## Calculated mean nearest-neighbour distance, band gap and electron affinity of films with (010) faces

This memo covers 17 films with (010) faces. Their mean nearest-neighbour distance, band gap and electron affinity were calculated with the unnamed plane-wave code using HSE06, and the results are tabulated below.

\begin{tabular}{lrrrrr}
\hline
crystal & crystal structure & film & mean nearest-neighbour distance (Å) & band gap (eV) & electron affinity (eV) \\
\hline
SrN6(010) & Fddd & 11.5 Å & 1.374 & 4.792 & 1.579 \\
CaO2(010) & C2/c & 5.3 Å & 1.734 & 2.712 & 1.152 \\
NiWO4(010) & P2/c & 5.6 Å & 1.799 & 4.122 & 5.008 \\
Li2O(010) & Pnma & 6.2 Å & 1.848 & 3.775 & 0.958 \\
SrW2O6(010) & C2/m & 4.4 Å & 1.877 & 3.759 & 3.339 \\
NbGaO4(010) & P2/c & 11.1 Å & 1.880 & 4.364 & 4.078 \\
CdGeN2(010) & Pna2\_1 & 10.3 Å & 1.915 & 2.148 & 4.194 \\
HfO2(010) & Pnma & 8.2 Å & 2.065 & 5.455 & 2.740 \\
Ba2ZnAsN(010) & P2\_1/m & 8.3 Å & 2.243 & 1.341 & 1.857 \\
Mg2CdSeS2(010) & Cmc2\_1 & 3.6 Å & 2.400 & 3.965 & 2.815 \\
YS2(010) & C2/m & 4.3 Å & 2.416 & 3.059 & 2.966 \\
Mg2CdSe3(010) & Cc & 6.3 Å & 2.531 & 3.160 & 3.360 \\
Ag2SiTe3(010) & Cmc2\_1 & 7.6 Å & 2.556 & 1.851 & 3.820 \\
Sc2TeS2(010) & Immm & 10.1 Å & 2.568 & 2.122 & 3.853 \\
Mg6Se5S(010) & C2/m & 17.2 Å & 2.626 & 2.055 & 3.437 \\
Ag2SnTe2Se(010) & Cmc2\_1 & 6.7 Å & 2.682 & 1.663 & 4.133 \\
Sr2MgSb2(010) & Cmc2\_1 & 8.8 Å & 3.011 & 1.359 & 2.047 \\
\hline
\end{tabular}

- Broadly, mean nearest-neighbour distance and band gap move in opposite directions: where the mean nearest-neighbour distance is larger, the band gap is usually smaller.
- Compare HfO2(010) with CaO2(010): mean nearest-neighbour distance 2.065 Å against 1.734 Å, band gap 5.455 eV against 2.712 eV. Here the larger mean nearest-neighbour distance comes with a larger band gap, contrary to the tendency.
- The comparison of Sc2TeS2(010) with Ba2ZnAsN(010) also runs counter to the pattern. The mean nearest-neighbour distance is larger for Sc2TeS2(010) (2.568 Å against 2.243 Å), whereas the band gap of Sc2TeS2(010) is larger (2.122 eV against 1.341 eV).
- NbGaO4(010) and CdGeN2(010) are almost level on mean nearest-neighbour distance, at 1.880 Å and 1.915 Å, yet the band gap is 4.364 eV for the one and 2.148 eV for the other.